# Table: minimum direct gaps of crystals of space group P-4m2

This table holds the calculated minimum direct gaps of 20 crystals of space group P-4m2. The calculations were done in VASP at the HSEsol level. The crystal structures had been relaxed with PBEsol before these calculations. No calculation is involved in the mean atomic mass. It is fixed by the formula.

| crystal | minimum direct gap (eV) | mean atomic mass (u) |
|---|---|---|
| Li4Hf2SiGeO10 | 6.49 | 35.9 |
| ZrHfSi2O8 | 5.16 | 37.8 |
| AlBN2 | 4.31 | 16.5 |
| YTaO4 | 4.22 | 55.6 |
| MgZnO2 | 3.57 | 30.4 |
| TiSnC2 | 2.47 | 47.6 |
| AlInP2 | 2.46 | 50.9 |
| RbTiCuN2 | 2.27 | 45.0 |
| Zn2TeS | 1.80 | 72.6 |
| GaIn3P4 | 1.54 | 67.3 |
| ZnCdO2 | 1.34 | 52.4 |
| Pb2SeS | 1.32 | 131.4 |
| Pb2TeSe | 1.11 | 155.2 |
| HgSnS2 | 1.11 | 95.9 |
| In2AsP | 0.82 | 83.9 |
| SiGe2Sn | 0.66 | 73.0 |
| GaInAs2 | 0.61 | 83.6 |
| InCuSe2 | 0.60 | 84.1 |
| Ga2SbAs | 0.59 | 84.0 |
| HgCdSe2 | 0.56 | 117.7 |

Li4Hf2SiGeO10 has the largest minimum direct gap of all entries (6.49 eV), while HgCdSe2 has the smallest (0.56 eV). On the whole, a larger minimum direct gap tends to come with a lower mean atomic mass. This does not hold for Pb2SeS and GaInAs2. The minimum direct gap of Pb2SeS is larger (1.32 eV against 0.61 eV), but its mean atomic mass of 131.4 u is higher than the 83.6 u of GaInAs2.